# A computational survey of band gaps in crystals that contain selenium

Calculated values of the band gaps are presented for 8 crystals that contain selenium. The calculations were carried out with VASP 6.6.1 at the PBE+D3(BJ) level. The mean atomic mass is not a calculated quantity but follows directly from the chemical formula.

```
crystal,structure,mean atomic mass (u),band gap (eV)
ZrHf3Se2S6,Pm,81,0.567
TiPtTe2Se2,Pm,109,0.000
VSnSeS3,P3m1,57,0.000
V2Re2SeS7,Pm,65,0.000
Ga3SeS2,C2/m,59,1.209
Zr2Te3Se,P-3m1,107,0.000
GaSb3Te3Se3,P3m1,105,0.227
Bi2SeS2,Pm,112,0.487
```

Averaged over the 5 crystals that contain sulfur, the band gap is 0.453 eV. For the other crystals the mean is 0.076 eV. The data provide no clear evidence of a correlation between the band gap and the mean atomic mass.

With PBE+D3(BJ), computed band gaps usually fall below those obtained experimentally.